# Band gap, surface energy, electron affinity and ionisation energy of films with (110) faces that contain hydrogen

Calculated band gap, surface energy, electron affinity and ionisation energy are tabulated for 14 films with (110) faces that contain hydrogen. Calculations were done with PBEsol in GPAW.

\begin{tabular}{lrrrrrr}
\hline
crystal & crystal structure & film & band gap (eV) & surface energy (J/m²) & electron affinity (eV) & ionisation energy (eV) \\
\hline
CaH2(110) & fluorite & 17.1 Å & 0.245 & 0.639 & 2.431 & 2.68 \\
CsKMnH6(110) & F-43m & 9.0 Å & 1.719 & 0.154 & 3.270 & 4.99 \\
Ba2PtH6(110) & Cmce & 5.4 Å & 1.981 & 0.546 & 1.708 & 3.69 \\
RbH(110) & rock salt & 8.4 Å & 2.267 & 0.269 & 0.875 & 3.14 \\
LiH(110) & rock salt & 4.2 Å & 2.556 & 0.845 & 1.363 & 3.92 \\
NaHO(110) & P2\_1/m & 9.4 Å & 2.933 & 0.172 & 1.370 & 4.30 \\
NaHS(110) & P2\_1/m & 8.7 Å & 3.136 & 0.154 & 1.823 & 4.96 \\
LiTeH(110) & Pmc2\_1 & 3.7 Å & 3.178 & 0.175 & 2.112 & 5.29 \\
KHS(110) & P2\_1/m & 9.5 Å & 3.201 & 0.123 & 1.409 & 4.61 \\
LiAlH4(110) & P-43m & 11.3 Å & 3.568 & 0.160 & 3.426 & 6.99 \\
Cs2PtH6(110) & Fm-3m & 12.5 Å & 3.693 & 0.168 & 1.473 & 5.17 \\
CaHF(110) & half-Heusler & 11.5 Å & 3.948 & 0.599 & 0.890 & 4.84 \\
Na2PtH6(110) & Fm-3m & 5.1 Å & 4.020 & 0.269 & 2.017 & 6.04 \\
MgZnHF3(110) & Cmcm & 13.5 Å & 5.090 & 0.565 & 2.668 & 7.76 \\
\hline
\end{tabular}

A larger band gap mostly goes with a higher ionisation energy here. Compare NaHO(110) (band gap 2.933 eV, ionisation energy 4.30 eV) with CsKMnH6(110) (band gap 1.719 eV, ionisation energy 4.99 eV). NaHO(110) has the larger band gap, yet the lower ionisation energy. The ionisation energy ranges from 2.68 eV for CaH2(110) to 7.76 eV for MgZnHF3(110).